## Crystals of space group Pm: density of states near the Fermi level and formation energy

Below are density of states near the Fermi level and formation energy of 9 crystals of space group Pm, calculated with rev-vdW-DF2 using VASP. Only the mean atomic mass is not calculated. It is fixed by the formula.

```
crystal	mean atomic mass (u)	DOS within 0.2 eV of the Fermi level (states/eV per atom)	formation energy (eV/atom)
HfTiTe2Se2	106.58	0.3	-1.00
ZrTeSe2	94.19	0.2	-0.95
CuGeSeS	61.80	0.4	-0.20
TaSnSe2S2	86.95	0.4	-0.68
NbRhTe2Se2	101.49	0.2	-0.53
ZrTeS2	70.74	0.2	-1.11
In2BiSbTe6	132.60	0.1	-0.21
Sn2TeSe2S	92.50	0.2	-0.30
TiSiP2I2	65.28	0.3	-0.43
```

The highest formation energy in the table belongs to CuGeSeS, at -0.20 eV/atom, and the lowest to ZrTeS2, at -1.11 eV/atom. The mean atomic mass and the formation energy of these crystals vary independently, as far as the table shows. Close in mean atomic mass, at 94.19 u and 92.50 u, the crystals ZrTeSe2 and Sn2TeSe2S are far apart in formation energy, at -0.95 eV/atom and -0.30 eV/atom.